# Crystals of four elements: formation energy, minimum direct gap, Debye temperature and Poisson's ratio

For 11 crystals of four elements I calculated formation energy, minimum direct gap, Debye temperature and Poisson's ratio with PBEsol. The runs were done in the unnamed plane-wave code, and the results are in the table.

| crystal | structure | formation energy (eV/atom) | minimum direct gap (eV) | elastic Debye temperature (K) | Poisson's ratio |
|---|---|---|---|---|---|
| Na3Y2ScO6 | C2/m | -2.86 | 4.46 | 535.6 | 0.24 |
| SrCaZn4P4 | C2/m | -0.71 | 0.95 | 397.5 | 0.24 |
| AlGaSbP | P3m1 | -0.25 | 0.24 | 335.8 | 0.27 |
| AlGaCdSe4 | I-4 | -0.68 | 1.78 | 229.5 | 0.27 |
| Al6SbAsP4 | Cm | -0.45 | 1.01 | 435.9 | 0.27 |
| AlGa3InN5 | R3m | -0.58 | 0.77 | 568.3 | 0.28 |
| Al3GaIn2P6 | P3m1 | -0.39 | 1.11 | 397.1 | 0.28 |
| Y2ScAlO6 | R3 | -3.38 | 4.51 | 572.8 | 0.31 |
| ZrHfGe2O8 | I-4 | -2.66 | 4.15 | 549.3 | 0.32 |
| NaMgBO3 | C2/c | -2.45 | 3.69 | 525.8 | 0.35 |
| Mg2AlAgS4 | I-42m | -1.10 | 2.46 | 306.9 | 0.36 |

Formation energy and minimum direct gap run against each other here: a higher formation energy mostly comes with a smaller minimum direct gap. Compare Al3GaIn2P6 with SrCaZn4P4: formation energy -0.39 eV/atom against -0.71 eV/atom, so Al3GaIn2P6 has the higher formation energy. Its minimum direct gap, 1.11 eV, is still larger than the 0.95 eV of SrCaZn4P4. The formation energy of AlGaSbP is the highest in the set (-0.25 eV/atom), and that of Y2ScAlO6 is the lowest (-3.38 eV/atom).